## Films that contain iron: density of states near the Fermi level, maximum atomic spin moment and surface energy

The following table gathers the density of states near the Fermi level, maximum atomic spin moment and surface energy of 12 films that contain iron. All values come from calculations with PBEsol, carried out in Quantum ESPRESSO.

<table>
<tr><th>crystal</th><th>crystal structure</th><th>film</th><th>DOS within 0.2 eV of the Fermi level (states/eV per atom)</th><th>max. spin moment of an atom (μB)</th><th>surface energy (J/m²)</th></tr>
<tr><td>FeNiB2(010)</td><td>Pmc2_1</td><td>11.7 Å</td><td>0.509</td><td>1.2</td><td>3.110</td></tr>
<tr><td>FeCoB2(100)</td><td>Pmn2_1</td><td>6.0 Å</td><td>0.643</td><td>1.8</td><td>3.436</td></tr>
<tr><td>V2AlFe3(101)</td><td>P4/mmm</td><td>10.8 Å</td><td>0.728</td><td>1.8</td><td>3.203</td></tr>
<tr><td>FeW3(110)</td><td>Fm-3m</td><td>8.7 Å</td><td>1.023</td><td>2.1</td><td>3.241</td></tr>
<tr><td>Fe2CoAu(110)</td><td>Pmmm</td><td>4.3 Å</td><td>1.066</td><td>2.8</td><td>1.816</td></tr>
<tr><td>AlFeCoNi(110)</td><td>P4mm</td><td>8.1 Å</td><td>0.571</td><td>2.8</td><td>2.008</td></tr>
<tr><td>FeCo4(110)</td><td>I4/mmm</td><td>3.5 Å</td><td>1.266</td><td>2.9</td><td>2.879</td></tr>
<tr><td>Fe2CoNi(100)</td><td>I-4m2</td><td>5.2 Å</td><td>1.088</td><td>2.9</td><td>2.779</td></tr>
<tr><td>FeCo6(11-20)</td><td>R-3m</td><td>3.7 Å</td><td>1.266</td><td>2.9</td><td>2.860</td></tr>
<tr><td>Fe2CoPd(001)</td><td>Cmcm</td><td>8.1 Å</td><td>0.853</td><td>3.0</td><td>2.169</td></tr>
<tr><td>MnFeNi2(110)</td><td>Pmmm</td><td>4.0 Å</td><td>0.950</td><td>3.4</td><td>2.359</td></tr>
<tr><td>FeF2(001)</td><td>rutile</td><td>4.2 Å</td><td>0.500</td><td>3.4</td><td>0.576</td></tr>
</table>

The surface energy is highest for FeCoB2(100), where it reaches 3.436 J/m², and lowest for FeF2(001), where it comes to 0.576 J/m². On the whole, crystals with a larger maximum atomic spin moment tend to have a lower surface energy, although the trend is not without exceptions. The tendency does not hold for MnFeNi2(110) and Fe2CoAu(110). With a larger maximum atomic spin moment (3.4 μB against 2.8 μB), MnFeNi2(110) still has a higher surface energy (2.359 J/m² against 1.816 J/m²).